Here are 7 crystals of three elements with their maximum atomic spin moment, density and mean nearest-neighbour distance. Every value was computed with PBEsol, and the runs were done in VASP 6.6.1.

```
crystal            max. spin moment of an atom (μB)  density (g/cm³)  mean nearest-neighbour distance (Å)
GdYGe2 (Amm2)                                 6.847             7.28                                 2.80
GdGa3O6 (C2/m)                                6.776             6.14                                 1.90
K2CrF4 (I4/mmm)                               3.563             3.02                                 2.18
Mn3Co3Si2 (P-4m2)                             2.226             7.65                                 2.44
MnSiN2 (P3m1)                                 1.908             4.87                                 1.77
FeCoSn2 (P2/m)                                1.605             8.75                                 2.57
ZrCo7Si8 (Pmmm)                               0.365             6.61                                 2.36
```

Sorting the table by density shows that the mean nearest-neighbour distance mostly increases along with it, in the sense that a higher density tends to go with a larger mean nearest-neighbour distance. Not every crystal fits, though. GdGa3O6 has a density of 6.14 g/cm³ against 3.02 g/cm³ for K2CrF4, but its mean nearest-neighbour distance, at 1.90 Å, is smaller than the 2.18 Å of K2CrF4.